## Table of work function and density of states near the Fermi level for films that contain scandium

This data set lists the work function and density of states near the Fermi level of 12 films that contain scandium, all calculated with r2SCAN in VASP. The calculations start from crystal structures that had previously been relaxed with PBE.

```
crystal,crystal structure,film,work function (eV),DOS within 0.2 eV of the Fermi level (states/eV per atom)
Sc2Co(101),I4/mcm,4.2 Å,3.23,1.07
ScAlRu2(110),–,"9 Å, Al at the surface",4.61,0.93
ScPt3(111),Cu3Au type,6.9 Å,4.89,0.88
ScTi2Ni3(100),–,"8 Å, Sc at the surface",2.61,0.88
ScTiRu2(110),–,"9 Å, Ti at the surface",4.37,0.77
ScNbRu2(110),–,"9 Å, Nb at the surface",4.60,0.73
ScNi2Si2(100),I4/mmm,5.7 Å,4.46,0.67
Sc2Ni2Sn(100),P4/mbm,7.1 Å,3.44,0.66
ScCoSi(010),Pnma,6.0 Å,4.07,0.61
ScGa(110),CsCl type,14.2 Å,3.87,0.60
ScInCu2(110),Heusler,6.8 Å,4.23,0.60
ScP(001),rock salt,10.6 Å,4.37,0.08
```

Among the crystals listed, the highest density of states near the Fermi level belongs to Sc2Co(101) (1.07 states/eV per atom) and the lowest density of states near the Fermi level to ScP(001) (0.08 states/eV per atom). In this table, the work function and the density of states near the Fermi level show no clear relation to each other.